We calculated the electronic permittivity, volume per atom, density and band gap of 11 crystals of space group I-4 that contain selenium with PBEsol, running the calculations in the unnamed code. The table gathers the results. Keep in mind that such calculations cannot show whether every one of these crystals can be made, and some are known only on paper.

```
crystal      electronic relative permittivity  volume per atom (Å³)  density (g/cm³)  band gap (eV)
LiAl2AgSe4                               6.13                23.429             4.29            2.0
LiGaSiSe4                                6.23                24.187             4.13            2.6
CaMgGaAgSe4                              6.25                27.057             4.28            1.3
Al2CdSe4                                 6.48                25.247             4.53            2.0
ZnAl2Se4                                 6.60                23.534             4.39            2.2
MgGa2Se4                                 6.85                24.948             4.56            1.9
Al4SeC2S                                 7.07                15.784             3.20            1.4
Zn4BeSe5                                 7.10                21.120             5.23            1.7
LiAgB2Se4                                7.83                18.014             5.21            1.8
ZnGa2Se4                                 8.02                23.516             5.25            1.5
GaCuSiSe4                                8.93                22.565             5.02            1.4
```

Sort the rows by density and the electronic permittivity mostly climbs along with it, so a higher density usually means a higher electronic permittivity. Not every pair follows this rule. LiAl2AgSe4 has a higher density than Al4SeC2S (4.29 g/cm³ against 3.20 g/cm³), yet its electronic permittivity is lower: 6.13 against 7.07. The same kind of deviation appears for Zn4BeSe5 and GaCuSiSe4. Although Zn4BeSe5 has the higher density of the two (5.23 g/cm³ versus 5.02 g/cm³), its electronic permittivity is lower: 7.10 for Zn4BeSe5 and 8.93 for GaCuSiSe4. Of all the crystals listed, GaCuSiSe4 has the highest electronic permittivity and LiAl2AgSe4 the lowest electronic permittivity, with 8.93 and 6.13.